**Band gaps of crystals of the CsCl type, calculated values**

The table below gives the band gaps of 7 crystals of the CsCl type, as calculated with HSE06 in the unnamed code. The values of mean atomic mass are taken from the formula of each crystal and were not calculated.

| crystal | mean atomic mass (u) | band gap (eV) |
|---|---|---|
| LiBr | 43.4 | 4.2 |
| KCl | 37.3 | 6.2 |
| CsCl | 84.2 | 6.6 |
| LiCl | 21.2 | 5.7 |
| MgO | 20.2 | 4.2 |
| BaS | 84.7 | 2.4 |
| RbCl | 60.5 | 6.2 |

The largest band gap in the table belongs to CsCl (6.6 eV). The smallest is that of BaS (2.4 eV). Within this set of crystals, the mean atomic mass shows no evident dependence on the band gap. Taking separately the 4 crystals that contain chlorine, one obtains a mean band gap of 6.2 eV. The remaining crystals give 3.6 eV.